For 6 crystals of space group F-43m that contain germanium I computed the band gaps with PBE. The calculations were carried out in FLEUR MaX-R8.1, and the table summarizes the results. I took the crystal structures from earlier relaxations performed with PBEsol. The mean atomic mass follows from the formula and does not depend on the calculations.

| crystal | mean atomic mass (u) | band gap (eV) |
|---|---|---|
| TiSi4GeN8 | 24.6 | 3.095 |
| HfSi4GeN8 | 34.0 | 3.040 |
| ZrSi4GeN8 | 27.7 | 2.913 |
| ZnCoRuGe | 74.5 | 0.000 |
| Li2AuGe | 70.9 | 0.000 |
| MnFeCoGe | 60.6 | 0.000 |

Along TiSi4GeN8 3.095 eV, ZrSi4GeN8 2.913 eV, HfSi4GeN8 3.040 eV, where one element descends its group, the band gap follows no single direction. On the whole, the band gap falls as the mean atomic mass rises: where the mean atomic mass is higher, the band gap is mostly smaller. The trend breaks down for HfSi4GeN8 relative to ZrSi4GeN8. Its mean atomic mass is higher, at 34.0 u against 27.7 u, but its band gap is larger, at 3.040 eV against 2.913 eV.